Calculated with r2SCAN in the unnamed code, the shear modulus and density of 11 crystals that contain sodium are collected in the table below. Mean atomic mass in the table comes from the chemical formula, not from the calculations.

| crystal | mean atomic mass (u) | shear modulus (GPa) | density (g/cm³) |
|---|---|---|---|
| KNa2AgO2 (I4mm) | 37.49 | 7.9 | 3.43 |
| Na2Te (P6_3/mmc) | 57.86 | 8.2 | 3.46 |
| NaH3SeO5 (Cc) | 18.50 | 12.4 | 2.67 |
| Na2H6SeSO10 (P1) | 16.15 | 12.9 | 2.42 |
| NaLiTe (P4/nmm) | 52.51 | 15.9 | 3.49 |
| NaAsSe2 (R-3m) | 63.96 | 29.6 | 4.61 |
| NaMgF3 (Cmcm) | 20.86 | 38.5 | 3.18 |
| NaLi2Lu3Rh3Sb3 (Imm2) | 102.98 | 53.2 | 9.54 |
| NaPt2 (cubic Laves) | 137.72 | 75.9 | 12.97 |
| NaCoO2 (R-3m) | 28.48 | 104.6 | 5.10 |
| NaSbO3 (cubic perovskite) | 38.55 | 120.5 | 5.39 |

As a general tendency, a higher density goes with a higher shear modulus in this table. Against the tendency, KNa2AgO2 shows a higher density than Na2H6SeSO10 (3.43 g/cm³ vs. 2.42 g/cm³), while its shear modulus is lower (7.9 GPa vs. 12.9 GPa). The same break in the pattern appears for Na2Te and NaMgF3. Na2Te's density is higher, at 3.46 g/cm³ against 3.18 g/cm³, whereas Na2Te's shear modulus is lower, at 8.2 GPa against 38.5 GPa. Averaged over the 3 crystals that contain selenium, the shear modulus is 18.3 GPa, against 53.1 GPa for the rest. Shear modulus ranges from 7.9 GPa for KNa2AgO2 up to 120.5 GPa for NaSbO3.

As a caveat, a calculation of this type cannot confirm that all of these crystals can be made. Some are known only on paper.